# Numerical experiment: elastic constant C11, transverse speed of sound and shear modulus of crystals of two elements

The following table gives the elastic constant C11, transverse speed of sound and shear modulus of 13 crystals of two elements. The values are results of AM05 calculations carried out in SIESTA.

```
crystal     structure  C11 (GPa)  transverse speed of sound (km/s)  shear modulus (GPa)
Ag3Au      Cu3Au type     144.76                              1.69                 36.4
WN2          P6_3/mmc     610.26                              4.38                238.5
NiCu2        fluorite     170.63                              1.27                 12.8
YAs         rock salt     202.09                              3.13                 55.9
Ti2Ni    antifluorite     178.33                              1.21                  7.9
CsAu        CsCl type      20.73                              1.11                  9.2
NiO              R-3m     327.63                              3.24                 74.8
CaPd2     cubic Laves     153.55                              2.45                 46.1
CuBr      zinc blende      56.85                              1.45                 11.1
PbO         rock salt     168.21                              1.97                 40.5
PtSb        NiAs type     161.44                              1.55                 30.1
InN          wurtzite     195.10                              2.70                 49.0
CoSi            P2_13     430.90                              4.47                137.0
```

The highest transverse speed of sound belongs to CoSi (4.47 km/s) and the lowest to CsAu (1.11 km/s). The transverse speed of sound and the shear modulus broadly go together: crystals whose transverse speed of sound is higher mostly have a higher shear modulus. A departure from this is found for Ti2Ni and CsAu. Although the transverse speed of sound of Ti2Ni is higher (1.21 km/s versus 1.11 km/s), its shear modulus is lower (7.9 GPa versus 9.2 GPa).